### Films that contain copper compared by band gap, mean nearest-neighbour distance, surface energy and ionisation energy

Calculations with r2SCAN in VASP gave the band gap, mean nearest-neighbour distance, surface energy and ionisation energy of the 8 films that contain copper in this table.

```
crystal        crystal structure    film  band gap (eV)  mean nearest-neighbour distance (Å)  surface energy (J/m²)  ionisation energy (eV)
CaCuSb(11-20)           P6_3/mmc   6.6 Å          0.723                               2.6967                  0.972                   4.290
Cu2S(001)               P4_32_12  13.0 Å          1.205                               2.2371                  0.536                   4.593
InCuTe2(110)               I-42d   8.9 Å          1.031                               2.5968                  0.352                   4.865
CuInS2(110)                I-42d   5.8 Å          1.212                               2.2858                  0.520                   5.329
CuCl(110)            zinc blende   5.6 Å          1.777                               2.2518                  0.017                   5.493
CuAgS(010)                  Pnma   7.9 Å          1.813                               2.2679                  0.307                   5.579
GaCuS2(110)                I-42d   5.6 Å          1.219                               2.2283                  0.540                   5.654
CuPN2(110)                 I-42d   6.2 Å          1.713                               1.6965                  1.615                   5.667
```

- The band gap ranges from 0.723 eV for CaCuSb(11-20) to 1.813 eV for CuAgS(010).
- Where the band gap is larger, the ionisation energy tends to be higher as well.
- Compare CuCl(110) and GaCuS2(110): CuCl(110) has the larger band gap (1.777 eV, 1.219 eV), but the lower ionisation energy (5.493 eV, 5.654 eV).
- With almost equal band gap, 1.205 eV for Cu2S(001) and 1.219 eV for GaCuS2(110), the two still differ clearly in ionisation energy, 4.593 eV against 5.654 eV.